Band gap and electron affinity for films with (11-20) faces

Below are band gap and electron affinity of 8 films with (11-20) faces, all computed with revTPSS in VASP. Structures were relaxed beforehand with PBEsol.

```
crystal	crystal structure	film	band gap (eV)	electron affinity (eV)
KMgAs(11-20)	P6_3mc	8.9 Å	0.80	1.85
PbS(11-20)	NiAs type	8.1 Å	0.95	3.44
MgHgTeSe(11-20)	P3m1	4.4 Å	2.26	3.59
LiNbO3(11-20)	R3c	10.3 Å	3.19	3.74
GeSn2Te2Se(11-20)	P3m1	4.3 Å	0.91	3.77
SnPbSeS(11-20)	R3m	6.3 Å	0.33	3.86
Ge2TeS(11-20)	R3m	6.0 Å	0.52	4.21
Hg2SeS(11-20)	P3m1	8.5 Å	0.98	4.58
```

Sorting by electron affinity leaves the band gap without a clear pattern.